Volume per atom, elastic constant C11 and Young's modulus for a set of crystals that contain gallium

Here you find 11 crystals that contain gallium. For each of them, the volume per atom, elastic constant C11 and Young's modulus were calculated with PET-MAD-S 1.6 in UPET, and the table shows the results.

```
crystal	volume per atom (Å³)	C11 (GPa)	Young's modulus (GPa)
GaAlN2 (R-3m)	8.8	546	423.7
AlGa2N3 (P-3m1)	9.0	538	408.3
GaN (wurtzite)	11.4	348	275.0
Ga4In3As7 (R3m)	25.2	105	81.5
Ga2SbAsN2 (P3m1)	17.3	123	67.4
AlGa2PN2 (P3m1)	13.6	229	185.2
AlGa4InAs6 (P3m1)	23.8	115	92.0
GaInBiAs (P-4m2)	30.1	80	62.1
Li2AlGaTe4 (I-4)	30.0	40	36.6
Ga4InSb3As2 (R3m)	27.6	93	74.6
AlGa2In3As3N3 (P3m1)	18.9	135	98.3
```

The elastic constant C11 ranges from 40 GPa for Li2AlGaTe4 to 546 GPa for GaAlN2. If you compare the elastic constant C11 and the volume per atom column, you will see that a higher elastic constant C11 mostly goes with a smaller volume per atom. One exception is GaInBiAs, whose elastic constant C11 of 80 GPa is higher than the 40 GPa of Li2AlGaTe4, whilst its volume per atom, 30.1 Å³, is larger than 30.0 Å³. The 6 crystals that contain nitrogen have a mean elastic constant C11 of 320 GPa, the others one of 87 GPa.

Calculations of this kind do not tell us whether all of these crystals can be made. Some of them exist only on paper.